## Table of mean nearest-neighbour distance, surface energy and work function across films that contain lithium

For 8 films that contain lithium we calculated the mean nearest-neighbour distance, surface energy and work function with PBEsol, using SIESTA. The results are collected in the table below.

```
crystal,crystal structure,film,mean nearest-neighbour distance (Å),surface energy (J/m²),work function (eV)
Li3ZnSn(11-20),R3m,4.6 Å,2.6690,0.808,3.207
LiLaBi2(100),P4/nmm,6.8 Å,2.9754,1.031,2.833
Li2CuO2(010),Immm,7.4 Å,1.9180,0.838,3.264
Li2AgSn(110),F-43m,7.0 Å,2.7138,0.941,3.794
LiCd(111),Fd-3m,3.8 Å,2.7660,1.211,3.284
LiMg(110),CsCl type,9.7 Å,2.9546,0.782,3.057
LiAg3(10-10),P6_3/mmc,9.8 Å,2.7717,1.109,4.175
Li9Al4(001),C2/m,5.2 Å,2.6949,0.741,2.255
```

The largest work function in the table belongs to LiAg3(10-10), and the smallest work function belongs to Li9Al4(001). The table shows a positive tendency between work function and surface energy. A larger work function mostly comes with a higher surface energy.

When Li3ZnSn(11-20) and LiLaBi2(100) are compared, the tendency is reversed: Li3ZnSn(11-20) has the larger work function, 3.207 eV against 2.833 eV, yet its surface energy is lower, 0.808 J/m² against 1.031 J/m². Compare Li2CuO2(010) (work function 3.264 eV) with LiCd(111) (work function 3.284 eV). The work function is nearly the same, yet the surface energy is 0.838 J/m² in one case and 1.211 J/m² in the other.